**Crystals that contain barium: mean nearest-neighbour distance, density and formation energy**

For 10 crystals that contain barium, the mean nearest-neighbour distance, density and formation energy were obtained from r2SCAN calculations carried out with VASP 6.6.1, and the results are collected in the following table. The mean atomic mass is not a result of the calculations but follows directly from the chemical formula.

\begin{tabular}{lrrrrr}
\hline
crystal & structure & mean atomic mass (u) & mean nearest-neighbour distance (Å) & density (g/cm³) & formation energy (eV/atom) \\
\hline
BaGe2Pb & C2/m & 122 & 2.99 & 7.13 & -0.30 \\
Ba2CuAuAs2 & P-6m2 & 114 & 2.87 & 7.16 & -0.99 \\
BaAlSn & P-6m2 & 94 & 3.03 & 4.82 & -0.57 \\
Ba3Al2Si2 & Immm & 75 & 2.97 & 3.93 & -0.46 \\
BaMg2As2 & P-3m1 & 67 & 2.83 & 4.11 & -1.14 \\
BaS2 & Immm & 67 & 2.47 & 3.64 & -1.65 \\
BaSrS3 & I4\_1md & 64 & 2.67 & 3.85 & -1.88 \\
BaSrScBiO6 & R3 & 57 & 2.21 & 6.63 & -2.70 \\
BaSrSb2O6 & Cm & 56 & 2.15 & 6.34 & -2.25 \\
Ba3SrNb2O9 & P-3m1 & 55 & 2.19 & 5.76 & -3.23 \\
\hline
\end{tabular}

The mean nearest-neighbour distance ranges from 2.15 Å for BaSrSb2O6 to 3.03 Å for BaAlSn. A larger mean nearest-neighbour distance is usually accompanied by a higher formation energy in this table. An exception is BaAlSn compared with BaGe2Pb. Its mean nearest-neighbour distance is larger: 3.03 Å versus 2.99 Å. Its formation energy is lower: -0.57 eV/atom versus -0.30 eV/atom.